The rows hold 14 crystals with the half-Heusler structure. Their band gaps are calculated values, obtained with PBE in Elk 10.4.9. Before these calculations, each structure was relaxed with PBEsol. Mean atomic mass comes from the formula alone, not from the calculations.

```
crystal  band gap (eV)  mean atomic mass (u)
ScPtSb            0.69                   121
HfPtSi            1.33                   134
AlGaC             0.00                    36
RbKTe             2.10                    84
TiPtSi            0.90                    90
ScPdSb            0.30                    91
ZrNiGe            0.73                    74
LiAgTe            0.80                    81
LiAgS             0.56                    49
LiInSn            0.00                    80
KInSn             0.00                    91
ScNiSb            0.29                    75
AlGaAu            0.00                    98
SnNF              0.38                    51
```

Down one group of the periodic table: ScNiSb 0.29 eV, ScPdSb 0.30 eV, ScPtSb 0.69 eV. The band gap rises at each step. Across these rows, band gap and mean atomic mass vary without a clear pattern.

Band gaps from PBE are usually smaller than measured ones.